**Data on point defects in crystals that contain germanium: change in volume per atom and distance to the site's neighbours**

The change in volume per atom and distance to the site's neighbours of the 7 point defects in crystals that contain germanium in the following table are calculated values, obtained with r2SCAN as implemented in the unnamed code.

| crystal | crystal structure | defect | change in volume (%) | mean distance to neighbours (Å) |
|---|---|---|---|---|
| Ag2GeS3 | Cmc2_1 | B-doped, cell of 36 atoms | -3.77 | 1.95 |
| PdGe | Pnma | 25% Si | -2.09 | 2.62 |
| Cu2GeSe3 | Imm2 | Ga-doped, cell of 30 atoms | -0.39 | 2.44 |
| Ge3C | R3m | 2.78% P | -0.37 | 1.90 |
| GeSn | Imm2 | 10% As | 1.23 | 2.71 |
| Ni2Ge | P6_3/mmc | Pd-doped, cell of 36 atoms | 1.49 | 2.60 |
| GeNi2O4 | spinel | Au-doped, cell of 28 atoms | 3.70 | 2.26 |

The distance to the site's neighbours and the change in volume per atom show no clear relation to each other in this table. The distance to the site's neighbours ranges from 1.90 Å for Ge3C with 2.78% P up to 2.71 Å for GeSn with 10% As. Similar distances to the site's neighbours, 2.62 Å for PdGe with 25% Si and 2.60 Å for Pd-doped Ni2Ge, go here with distinctly different changes in volume per atom, -2.09 % and 1.49 %.